## Crystals of space group R3m and their calculated formation energy, density and mean nearest-neighbour distance

The table below lists the formation energy, density and mean nearest-neighbour distance of 16 crystals of space group R3m, calculated with SevenNet-0 in SevenNet. The values of the mean atomic mass derive from the formula of each crystal, not from the calculations.

```
crystal       formation energy (eV/atom)  mean atomic mass (u)  density (g/cm³)  mean nearest-neighbour distance (Å)
Cs2Ba3Sr3                          0.151                117.58              3.0                               4.3282
Si5Ge2Sn                           0.061                 50.55              3.7                               2.4052
GeSnCO                             0.011                 54.84              5.9                               2.0963
GaIn6P7                           -0.231                 69.68              4.5                               2.5339
Al3In5P8                          -0.353                 56.43              3.9                               2.4659
CuSbSeO                           -0.450                 70.07              6.2                               2.2077
CaZrNi2Sb2                        -0.737                 82.03              6.5                               2.6400
Ti5Pt5Si2Ge3                      -0.925                 99.25              9.4                               2.5586
AlB4N5                            -1.042                 14.03              3.4                               1.5681
TiNb3CN3                          -1.043                 47.58              7.3                               2.1806
LiAlS2                            -1.156                 24.51              2.0                               2.2471
Hf2Nb2CrN5                        -1.172                 66.48             10.1                               2.1847
LaErAsP                           -1.559                103.02              6.7                               2.8967
Mg2Cd3O5                          -1.634                 46.58              5.1                               2.0986
ZrTiGe2O6                         -2.335                 38.03              4.6                               1.9574
ZrHf2TiO8                         -3.288                 52.01              8.1                               2.1436
```

Crystals with a larger mean nearest-neighbour distance tend to have a higher mean atomic mass as well. One departure from the trend involves LiAlS2 and GeSnCO: LiAlS2 has the larger mean nearest-neighbour distance of the two (2.2471 Å versus 2.0963 Å) but the lower mean atomic mass (24.51 u versus 54.84 u). The mean nearest-neighbour distance ranges from 1.5681 Å for AlB4N5 to 4.3282 Å for Cs2Ba3Sr3. Although CuSbSeO and LiAlS2 have nearly the same mean nearest-neighbour distance (2.2077 Å and 2.2471 Å), their mean atomic mass differs markedly (70.07 u and 24.51 u).